## Crystals that contain titanium: density of states near the Fermi level and Fermi velocity

The table lists the density of states near the Fermi level and Fermi velocity of 12 crystals that contain titanium. All values were calculated with WC in GPAW 26.7.0. Structure relaxation was done separately, with PBE.

```
crystal   structure  DOS within 0.2 eV of the Fermi level (states/eV per atom)  mean Fermi velocity (×10⁵ m/s)
TiC       rock salt                                                      0.153                           5.577
TiWCN           R3m                                                      0.341                           6.175
TiGa3        I4/mmm                                                      0.373                           5.422
TiMoCN          R3m                                                      0.396                           5.173
TiSi          I-4m2                                                      0.410                           4.010
KTiS2          R-3m                                                      0.499                           2.051
TiWN2        P4/mmm                                                      0.556                           6.326
NaTiS2         R-3m                                                      0.593                           2.752
TiSi           Cmmm                                                      0.599                           4.271
TiFeCoCu       P4mm                                                      0.737                           2.070
TiFeCoNi       P4mm                                                      0.897                           1.922
TiFeCoPt       P4mm                                                      0.916                           2.105
```

- The Fermi velocity and the density of states near the Fermi level tend to move in opposite directions. A higher Fermi velocity mostly comes with a lower density of states near the Fermi level.
- TiWN2 and TiGa3 do not fit the tendency. TiWN2 has a higher Fermi velocity (6.326 ×10⁵ m/s, against 5.422 ×10⁵ m/s for TiGa3). Its density of states near the Fermi level is higher all the same (0.556 states/eV per atom, against 0.373 states/eV per atom).
- We see the same break with TiSi (Cmmm) and KTiS2. For TiSi (Cmmm), the Fermi velocity is 4.271 ×10⁵ m/s. For KTiS2, it is 2.051 ×10⁵ m/s. So TiSi (Cmmm) has the higher Fermi velocity of the two. Still, its density of states near the Fermi level is higher: 0.599 states/eV per atom for TiSi (Cmmm) and 0.499 states/eV per atom for KTiS2.
- TiFeCoPt has the highest density of states near the Fermi level here, 0.916 states/eV per atom. TiC has the lowest, 0.153 states/eV per atom.